## Computed density of states near the Fermi level and work function of films that contain cadmium

The table lists the density of states near the Fermi level and work function of 6 films that contain cadmium, all calculated with optB88-vdW in SIESTA. The crystal structures had been relaxed beforehand with PBEsol.

```
crystal          crystal structure                    film  DOS within 0.2 eV of the Fermi level (states/eV per atom)  work function (eV)
Y3Zn2CdPt3(110)                  –  8 Å, Zn at the surface                                                       0.60                 3.2
Y3CdHg2Pt3(110)                  –  8 Å, Hg at the surface                                                       0.61                 3.4
Y3Mg2CdPt3(110)                  –  8 Å, Mg at the surface                                                       0.62                 3.3
YCdPt(110)                       –  8 Å, Cd at the surface                                                       0.63                 3.6
CdCoIrSi(110)                 P4mm                   6.0 Å                                                       0.87                 4.6
Hf4CdAu(110)                     –  9 Å, Cd at the surface                                                       1.29                 4.0
```

On the whole, the work function is larger where the density of states near the Fermi level is higher. A departure from this is found for Y3Mg2CdPt3(110) and Y3CdHg2Pt3(110). Although the density of states near the Fermi level of Y3Mg2CdPt3(110) is higher (0.62 states/eV per atom versus 0.61 states/eV per atom), its work function is smaller (3.3 eV versus 3.4 eV). The highest density of states near the Fermi level belongs to Hf4CdAu(110) (1.29 states/eV per atom) and the lowest to Y3Zn2CdPt3(110) (0.60 states/eV per atom).